## Crystals of four elements and their minimum direct gap and effective electron mass

We calculated the minimum direct gap and effective electron mass of 11 crystals of four elements with LDA. The runs were done in CP2K 2026.2. The table shows the results. Before these calculations, the structures were relaxed with PBEsol. The mean atomic mass is not a calculated result. It follows from the formula.

\begin{tabular}{lrrr}
\hline
crystal & minimum direct gap (eV) & mean atomic mass (u) & electron mass (mₑ) \\
\hline
ScZnInO4 (R3m) & 1.8 & 41.31 & 0.258 \\
ScAl2InO6 (P-3m1) & 3.0 & 30.97 & 0.453 \\
Sc5GaInN7 (Cm) & 1.1 & 36.24 & 0.403 \\
La2ScInO6 (P2\_1/c) & 3.6 & 53.36 & 0.570 \\
Ge3SnTe2Se2 (Cm) & 0.4 & 93.72 & 0.327 \\
ScGa4BN6 (P3m1) & 2.3 & 34.89 & 0.253 \\
YGa2InO6 (P-3m1) & 2.1 & 43.92 & 0.291 \\
YScGa2O6 (R3) & 3.5 & 36.93 & 0.385 \\
ZnHgPb2S4 (Cm) & 0.8 & 101.08 & 0.196 \\
Ga2InBiO6 (R3) & 2.4 & 55.92 & 0.430 \\
Al2GaB2N5 (Cm) & 3.0 & 21.53 & 0.409 \\
\hline
\end{tabular}

The effective electron mass is largest for La2ScInO6 (0.570 mₑ) and smallest for ZnHgPb2S4 (0.196 mₑ). Crystals with a larger minimum direct gap mostly have a larger effective electron mass. The tendency does not hold for ScGa4BN6 and Sc5GaInN7. The minimum direct gap of ScGa4BN6 is larger (2.3 eV, against 1.1 eV for Sc5GaInN7). Its effective electron mass is smaller (0.253 mₑ, against 0.403 mₑ). A further exception is YScGa2O6 compared with Ga2InBiO6. The minimum direct gap of YScGa2O6 is larger, 3.5 eV compared with 2.4 eV. Yet its effective electron mass, 0.385 mₑ, is smaller than the 0.430 mₑ of Ga2InBiO6. These calculations do not show whether all of these crystals can be made. Some exist only on paper.